This table gathers calculated values of minimum direct gap, effective hole mass and effective electron mass for 10 crystals of three elements. The calculations used PBEsol+D3 and were run in SIESTA 5.4.2. Before the calculations, the structures were relaxed using PBEsol.

```
crystal   structure  minimum direct gap (eV)  hole mass (mₑ)  electron mass (mₑ)
Zn7Se6S        Imm2                    1.528             0.3               0.108
AlB2N3        I-4m2                    3.466             0.8               0.426
Cd7HgSe8         Cm                    0.496             0.2               0.049
Cd7HgS8          Cm                    1.069             0.3               0.111
AlGa2N3       I-4m2                    2.495             0.5               0.209
Cd7HgTe8         Cm                    0.602             0.1               0.051
Ga5InN6          R3                    1.435             0.4               0.138
CaPbF4       P2_1/m                    4.939             2.7               0.857
AlIn2N3       I-4m2                    0.623             0.2               0.095
Zn7Se2S5      I-4m2                    1.999             0.4               0.151
```

CaPbF4 shows the largest minimum direct gap in the table, at 4.939 eV, while Cd7HgSe8 shows the smallest, at 0.496 eV. The effective electron mass and the minimum direct gap broadly rise together: where the effective electron mass is larger, the minimum direct gap is mostly larger. Cd7HgS8 and Zn7Se6S go against this trend: Cd7HgS8 has the larger effective electron mass of the two (0.111 mₑ against 0.108 mₑ), yet its minimum direct gap is smaller (1.069 eV against 1.528 eV).